**Computed formation energy and density for crystals that contain selenium**

Using VASP 6.6.1, the formation energy and density were calculated at the rev-vdW-DF2 level for 18 crystals that contain selenium, and the values are summarised in the following table. It should be borne in mind that the mean atomic mass is determined by the formula and not by the calculations.

| crystal | structure | formation energy (eV/atom) | density (g/cm³) | mean atomic mass (u) |
|---|---|---|---|---|
| MgGeTeSe | P-6m2 | -0.412 | 3.696 | 75.9 |
| Ge4Sn4SeS7 | P1 | -0.475 | 4.792 | 66.8 |
| GaIn3Se3S | Cm | -0.513 | 5.106 | 85.4 |
| Ge4TeSe4S3 | P3m1 | -0.159 | 5.149 | 69.2 |
| Sc4Te5Se | Cm | -1.162 | 5.285 | 89.7 |
| Sn8SeS7 | Fmm2 | -0.572 | 5.297 | 78.3 |
| In4Te2SeS | Cm | -0.385 | 5.327 | 103.2 |
| Sn2SeS | Pmn2_1 | -0.532 | 5.578 | 87.1 |
| GaGe2SbSe5 | P3m1 | -0.299 | 5.737 | 81.3 |
| Hf2TiSe4S2 | P-3m1 | -1.351 | 6.377 | 87.2 |
| GeBi2Sb2Se7 | P-3m1 | -0.316 | 6.579 | 107.2 |
| HfTiTeSe3 | P2_1/m | -1.086 | 6.715 | 98.5 |
| ZrPtSe4 | C2/m | -0.770 | 7.093 | 100.4 |
| CdPbSeS | Amm2 | -0.398 | 7.103 | 107.7 |
| VWTe3Se | P3m1 | -0.276 | 8.029 | 116.1 |
| TaWSe2S2 | Pm | -0.854 | 8.122 | 97.8 |
| WMoTeSe3 | P-3m1 | -0.469 | 8.212 | 107.4 |
| W3MoTe6Se2 | Pm | -0.186 | 8.865 | 130.9 |

In general, the mean atomic mass tends to be higher where the density is higher. The comparison of GaGe2SbSe5 with Sc4Te5Se runs counter to this trend. Although GaGe2SbSe5 has the higher density of the two (5.737 g/cm³ against 5.285 g/cm³), its mean atomic mass is lower (81.3 u against 89.7 u). Of Sc4Te5Se and GaGe2SbSe5, the former has the heavier atoms yet is less dense. The difference lies in the volume per atom, which is 28.2 Å³ for Sc4Te5Se and 23.5 Å³ for GaGe2SbSe5. The mean density is 8.307 g/cm³ for the 4 crystals that contain tungsten and 5.702 g/cm³ for those that do not.